For 15 point defects in crystals that contain manganese, the maximum atomic spin moment, density of states near the Fermi level, change in volume per atom and distance to the site's neighbours were calculated with the unnamed code at the PBE level and are given in the table.

\begin{tabular}{lrrrrrr}
\hline
crystal & crystal structure & defect & max. spin moment of an atom (μB) & DOS within 0.4 eV of the Fermi level (states/eV per atom) & change in volume (\%) & mean distance to neighbours (Å) \\
\hline
Mn2AlB2 & Cmmm & Fe-doped, cell of 25 atoms & 1.31 & 0.548 & 0.36 & 2.136 \\
Mn2NF & R-3m & O-doped, cell of 28 atoms & 3.60 & 0.523 & 1.25 & 2.270 \\
Mn3Ni3AsP2 & P-6 & Al-doped, cell of 27 atoms & 2.50 & 0.703 & 0.80 & 2.418 \\
LaMn2Si2 & I4/mmm & As-doped, cell of 25 atoms & 1.87 & 0.668 & 0.34 & 2.421 \\
MnFe2Co & P2/m & 12.5\% Ni & 2.43 & 1.230 & 0.68 & 2.474 \\
V2MnFe & P4/mmm & 25\% Cr & 0.42 & 0.756 & 0.07 & 2.487 \\
MnFe2Ni7Pt2 & Pmm2 & 12.5\% Cu & 3.47 & 0.837 & -0.08 & 2.545 \\
MnFeNi5Pt & Pmm2 & Cu-doped, cell of 32 atoms & 3.37 & 0.778 & -1.06 & 2.605 \\
MnCoNiPd & Pmmm & 12.5\% Zn & 3.38 & 1.114 & 0.79 & 2.655 \\
Mn3Co3Pt2 & P4mm & 25\% Au & 3.56 & 1.038 & 1.40 & 2.667 \\
MnFe2Pt & Pmm2 & 25\% Pb & 3.25 & 1.031 & 3.56 & 2.718 \\
MnPt3 & Cu3Au type & Cu-doped, cell of 32 atoms & 3.78 & 0.860 & -0.44 & 2.773 \\
Mn3PdTe4 & C2/m & Ni-doped, cell of 32 atoms & 3.88 & 0.537 & -1.41 & 2.806 \\
MnAu2 & I4/mmm & Ga-doped, cell of 27 atoms & 3.94 & 0.332 & 0.22 & 2.823 \\
MnCu2SnS4 & I-42m & 12.5\% Br & 3.91 & 0.247 & 5.17 & 2.827 \\
\hline
\end{tabular}

Crystals with a larger distance to the site's neighbours mostly also have a larger maximum atomic spin moment. The trend is broken by MnFe2Pt with 25% Pb and O-doped Mn2NF. With 2.718 Å, MnFe2Pt with 25% Pb has a larger distance to the site's neighbours than O-doped Mn2NF with 2.270 Å, but the maximum atomic spin moment of MnFe2Pt with 25% Pb (3.25 μB) is smaller than that of O-doped Mn2NF (3.60 μB).